## Calculated mean nearest-neighbour distance, density and formation energy for crystals that contain rhenium

Below are the calculated mean nearest-neighbour distance, density and formation energy of 11 crystals that contain rhenium. The calculations used WC as implemented in SIESTA. The mean atomic mass depends only on the formula of a crystal and is therefore not part of the calculated results.

| crystal | mean nearest-neighbour distance (Å) | density (g/cm³) | mean atomic mass (u) | formation energy (eV/atom) |
|---|---|---|---|---|
| NbRe3 (Cmmm) | 2.6870 | 17.559 | 162.88 | 0.09 |
| TaReB (Fmmm) | 2.3792 | 16.919 | 125.99 | -0.45 |
| NbReB (Fmmm) | 2.3772 | 12.976 | 96.64 | -0.44 |
| TiReB (Fmmm) | 2.3340 | 11.692 | 81.63 | -0.67 |
| NbReSi (P-62m) | 2.5326 | 11.477 | 102.40 | -0.55 |
| Cd2Re2O7 (Fd-3m) | 2.0089 | 8.760 | 64.48 | -1.48 |
| BaNaRePbO6 (F-43m) | 2.1220 | 7.790 | 64.97 | -2.00 |
| Ba2NaReO6 (Fm-3m) | 2.1320 | 6.783 | 57.99 | -2.49 |
| Re3MoO12 (Pmmm) | 1.8715 | 6.555 | 52.91 | -1.80 |
| ReMoO6 (P4mm) | 1.8518 | 5.808 | 47.27 | -1.90 |
| ReMoO6 (Pmm2) | 1.8609 | 5.797 | 47.27 | -1.85 |

On the whole, mean nearest-neighbour distance and mean atomic mass rise together in this table: where the mean nearest-neighbour distance is larger, the mean atomic mass is mostly higher too. The comparison of NbReSi with TaReB runs against the tendency: the mean nearest-neighbour distance of NbReSi is larger (2.5326 Å against 2.3792 Å), whereas its mean atomic mass is lower (102.40 u against 125.99 u). Of all the entries, NbRe3 reaches the largest mean nearest-neighbour distance and ReMoO6 (P4mm) the smallest, with 2.6870 Å and 1.8518 Å respectively.